# Maximum shift of a host atom and outward shift of the neighbours of point defects in crystals that contain chromium

The maximum shift of a host atom and outward shift of the neighbours in the following table were computed in the unnamed plane-wave code with PBEsol, for 10 point defects in crystals that contain chromium.

| crystal | crystal structure | defect | max. shift of a host atom (Å) | mean outward shift of neighbours (Å) |
|---|---|---|---|---|
| CrAlMoC | P6_3mc | Cr vacancy, cell of 31 atoms | 0.06 | -0.044 |
| Cr5P4I4 | P3m1 | Cr vacancy (site 1 of 3), cell of 25 atoms | 0.74 | 0.629 |
| Zr4CrN5 | Immm | Zr vacancy (site 1 of 2), cell of 29 atoms | 0.10 | 0.084 |
| CrAu7 | Fm-3m | Au-on-Cr antisite, cell of 32 atoms | 0.03 | 0.032 |
| NaCrSe2 | R-3m | Cr vacancy, cell of 27 atoms | 0.16 | 0.151 |
| CrSi2 | P6_422 | Si-on-Cr antisite, cell of 27 atoms | 0.20 | 0.027 |
| Cr2Tl | I4/mmm | Tl-on-Cr antisite, cell of 27 atoms | 0.24 | 0.227 |
| TiCrC2 | R-3m | Cr vacancy, cell of 27 atoms | 0.06 | 0.017 |
| Sr2CrClO4 | Pbcm | O vacancy (site 2 of 2), cell of 31 atoms | 0.19 | 0.148 |
| Li2CrO4 | Cmcm | O vacancy (2-fold site), cell of 27 atoms | 1.32 | 1.319 |

Crystals with a larger outward shift of the neighbours mostly have a larger maximum shift of a host atom as well. This does not hold for the Zr vacancy in Zr4CrN5 and the Si-on-Cr antisite in CrSi2. Although the Zr vacancy in Zr4CrN5 has a larger outward shift of the neighbours, 0.084 Å against 0.027 Å, its maximum shift of a host atom of 0.10 Å is smaller than the 0.20 Å of the Si-on-Cr antisite in CrSi2. The O vacancy in Li2CrO4 has the largest maximum shift of a host atom in the table, 1.32 Å, and the Au-on-Cr antisite in CrAu7 the smallest, 0.03 Å.